## Bismuth-doped crystals: change in volume per atom, substitution energy and distance to the site's neighbours

Below you will find 12 bismuth-doped crystals, together with their change in volume per atom, substitution energy and distance to the site's neighbours. These numbers were calculated using UPET and PET-MAD-S 1.6.

```
crystal,crystal structure,defect,change in volume (%),substitution energy (eV),mean distance to neighbours (Å)
Mg3TeC,Pm-3m,"Bi-doped, cell of 40 atoms",-0.1,1.407,3.116
SnPb5Te4S2,Pm,"Bi-doped, cell of 24 atoms",-1.1,1.007,3.112
CaPbS2,R-3m,"Bi-doped, cell of 28 atoms",2.8,3.424,3.061
In3Au2Sn,R3m,"Bi-doped, cell of 24 atoms",1.4,0.304,2.958
NbTe2,C2/m,"Bi-doped, cell of 27 atoms",-1.1,1.269,2.920
In2TeC,R3m,"Bi-doped, cell of 28 atoms",0.1,1.433,2.887
Si3Ge5,P-43m,"Bi-doped, cell of 32 atoms",2.3,1.310,2.687
AlGa2As3,Imm2,"Bi-doped, +0.75% biaxial strain in the (001) plane, cell of 30 atoms",1.5,1.271,2.651
Si5Ge,C2/m,"Bi-doped, cell of 36 atoms",1.8,1.360,2.641
Mg3Zn2O5,R-3m,"Bi-doped, cell of 70 atoms",2.6,3.884,2.311
TiC,rock salt,"Bi-doped, cell of 32 atoms",3.0,8.291,2.307
TaSiC2,P6_3mc,"Bi-doped, cell of 32 atoms",4.0,4.279,2.269
```

In most cases, a crystal whose distance to the site's neighbours is larger has a smaller change in volume per atom. Not every pair follows this. The change in volume per atom of Bi-doped CaPbS2 (2.8 %) is larger than that of Bi-doped AlGa2As3 (1.5 %), even though Bi-doped CaPbS2 has a larger distance to the site's neighbours, 3.061 Å against 2.651 Å.

The distance to the site's neighbours ranges from 2.269 Å for Bi-doped TaSiC2 up to 3.116 Å for Bi-doped Mg3TeC. The 4 crystals that contain tellurium have a mean distance to the site's neighbours of 3.009 Å, while the rest have a mean of 2.611 Å. Each defect is neutral, and its energy is given for atoms exchanged with the pure elements.